Calculated values of transverse speed of sound, density and Poisson's ratio for crystals that contain scandium

We calculated the transverse speed of sound, density and Poisson's ratio of 9 crystals that contain scandium with MACE-MPA-0, using MACE 0.3.16, and collect the results in the table below.

| crystal | structure | transverse speed of sound (km/s) | density (g/cm³) | Poisson's ratio |
|---|---|---|---|---|
| Lu2ScGaS6 | P-6m2 | 2.175 | 4.78 | 0.366 |
| Sc3ZrHf2FeTe2 | Amm2 | 2.206 | 7.70 | 0.297 |
| Sc2HfO5 | Cmc2_1 | 3.577 | 5.27 | 0.310 |
| Sc2Al4FeGe2 | I4/mmm | 3.611 | 4.29 | 0.259 |
| MgScGaO4 | Imma | 4.135 | 4.18 | 0.300 |
| La2Sc8AlInN12 | C2/m | 4.364 | 5.22 | 0.251 |
| ScAlGa2N4 | Cmmm | 4.386 | 5.59 | 0.270 |
| Sc2AlGaO6 | P-6m2 | 4.564 | 4.27 | 0.284 |
| Y2Sc2AlN5 | R3m | 4.870 | 4.97 | 0.237 |

- With a density of 7.70 g/cm³, Sc3ZrHf2FeTe2 stands at the upper end of the range, while MgScGaO4, at 4.18 g/cm³, marks the lower end.
- Across the crystals listed, the transverse speed of sound gives no reliable indication of the density.
- A comparison of Lu2ScGaS6 and Sc3ZrHf2FeTe2 reveals a clear difference in density (4.78 g/cm³ and 7.70 g/cm³) despite nearly equal values of the transverse speed of sound (2.175 km/s and 2.206 km/s).